Crystals of space group P6_222 and their calculated volume per atom and lattice parameter c

Listed below are the calculated volume per atom and lattice parameter c of 6 crystals of space group P6_222. The calculations were done with r2SCAN+rVV10 in the unnamed code. The mean atomic mass is given for reference. It depends only on the formula and was not computed.

```
crystal,volume per atom (Å³),mean atomic mass (u),c (Å)
GeSe2,34.107,77,7.4990
NbSi2,14.490,50,6.5707
ZnS,17.544,49,8.6640
GeS2,28.768,46,7.1430
GeO2,16.209,35,5.8857
SiO2,13.572,20,5.5337
```

In most cases, a larger lattice parameter c goes together with a larger volume per atom. The trend does not hold for NbSi2 and GeO2. Although NbSi2 has the larger lattice parameter c of the two (6.5707 Å against 5.8857 Å), its volume per atom is smaller than that of GeO2 (14.490 Å³ against 16.209 Å³).